### Point defects in crystals that contain nitrogen: distance to the site's neighbours and change in volume per atom

In this example we look at 9 point defects in crystals that contain nitrogen. For each of them the table gives the distance to the site's neighbours and change in volume per atom, all calculated with SevenNet-l3i5 using SevenNet 0.13.0.

| crystal | crystal structure | defect | mean distance to neighbours (Å) | change in volume (%) |
|---|---|---|---|---|
| Sc2InN3 | Immm | C-doped, cell of 30 atoms | 2.298 | 0.43 |
| ScN | rock salt | 6.25% S | 2.431 | 3.30 |
| YScN2 | C2/m | 6.25% C | 2.401 | 0.40 |
| ZrHf6N7 | C2/m | 7.14% Cl | 2.497 | 2.99 |
| MnN | zinc blende | Co-doped, cell of 32 atoms | 1.799 | -0.93 |
| Zr2Ti3N5 | R-3m | 5% O | 2.251 | 0.50 |
| BaHfN2 | P4/nmm | P-doped, cell of 32 atoms | 2.457 | 4.18 |
| ScAlGa2N4 | P-42m | Co-doped, cell of 32 atoms | 1.989 | 0.13 |
| Ge5SnN8 | R-3m | O-doped, cell of 28 atoms | 2.131 | 2.26 |

As a rule of thumb for this table, a larger change in volume per atom mostly comes with a larger distance to the site's neighbours, even if not every pair of crystals follows it. Not every pair follows the trend, however. O-doped Ge5SnN8 has a larger change in volume per atom than YScN2 with 6.25% C, with 2.26 % compared with 0.40 %, but its distance to the site's neighbours of 2.131 Å is smaller than the 2.401 Å of YScN2 with 6.25% C. If we sort the table by distance to the site's neighbours, ZrHf6N7 with 7.14% Cl comes out on top with 2.497 Å, and Co-doped MnN sits at the bottom with 1.799 Å.